## Calculated band gap, lattice parameter c and volume per atom of crystals of space group I4_1/amd that contain selenium

For 9 crystals of space group I4_1/amd that contain selenium we computed the band gap, lattice parameter c and volume per atom at the r2SCAN level in VASP. The results are given in the following table.

\begin{tabular}{lrrr}
\hline
crystal & band gap (eV) & c (Å) & volume per atom (Å³) \\
\hline
InAgSe2 & 0.0 & 11.48 & 22.6 \\
LiSbSe2 & 0.0 & 11.47 & 22.9 \\
LiInSe2 & 0.7 & 11.16 & 21.9 \\
LiScSe2 & 1.3 & 11.14 & 20.5 \\
InCuSe2 & 0.0 & 10.91 & 20.5 \\
TiSe2 & 0.0 & 10.68 & 23.0 \\
HfTiSe4 & 1.1 & 7.92 & 25.8 \\
YVSe4 & 0.5 & 7.57 & 27.8 \\
LuVSe4 & 0.5 & 7.55 & 26.8 \\
\hline
\end{tabular}

As a rule of thumb for this table, the larger the lattice parameter c, the smaller the volume per atom, although the trend is not strict. The trend does not hold for LiSbSe2 and InCuSe2. The lattice parameter c is 11.47 Å for LiSbSe2 and 10.91 Å for InCuSe2, while the volume per atom is 22.9 Å³ for LiSbSe2, which is larger than the 20.5 Å³ of InCuSe2. A further exception shows up for InAgSe2 and LiScSe2. With 11.48 Å against 11.14 Å, InAgSe2 has the larger lattice parameter c of the two, while its volume per atom (22.6 Å³) is larger than that of LiScSe2 (20.5 Å³).